We calculated densities of states near the Fermi level for 10 crystals of three elements with LDA, running GPAW. The values follow. All calculations use structures relaxed with PBEsol. The mean atomic masses are fixed by the formulas and were not calculated.

| crystal | DOS within 0.2 eV of the Fermi level (states/eV per atom) | mean atomic mass (u) |
|---|---|---|
| Al6Cu3Pt (Pm) | 0.3 | 55 |
| ZrTiSi2 (Pmn2_1) | 0.3 | 49 |
| GaCuO2 (R3m) | 0.4 | 41 |
| Pd2SiGe (C222) | 0.4 | 78 |
| CoNiSn2 (Pnnm) | 0.6 | 89 |
| NiSnSb2 (R3m) | 0.6 | 105 |
| Ga2FeCo (P4/mmm) | 0.8 | 64 |
| CoCu6Pt (P4/mmm) | 0.8 | 79 |
| Mn2GeB (Pmn2_1) | 0.9 | 48 |
| Co3Ni2Pd3 (Pmm2) | 1.2 | 77 |

No clear link between mean atomic mass and density of states near the Fermi level appears here.